## Computed band gaps for crystals that contain tellurium

We calculated the band gaps of 12 crystals that contain tellurium with PW91 in GPAW 26.7.0. The results are collected in the table. The geometries were taken from an earlier relaxation with LDA. Only the chemical formula is needed for the mean atomic mass, so it is not a result of the calculations.

```
crystal            mean atomic mass (u)  band gap (eV)
CdPbTe2 (P3m1)                   143.70           0.66
ZnCdHgTe3 (Imm2)                 126.86           0.41
GaIn3Te4 (I-42m)                 115.57           0.00
Cd4Te3Se (P-43m)                 113.93           0.65
GeSnTe2 (Cm)                     111.63           0.23
ZnCdTe2 (R3m)                    108.25           0.94
Zn2Cd2Te3Se (R3m)                102.17           0.37
Cd6TeSe5 (R3)                     99.74           0.63
Zn2Cd2TeSe3 (R3m)                 90.01           0.00
TeSe5 (P1)                        87.08           0.17
Zn6TeSe5 (R3)                     76.23           1.34
SiTe2O6 (P2_1/c)                  42.14           3.53
```

No clear link between the band gap and the mean atomic mass is apparent in these data.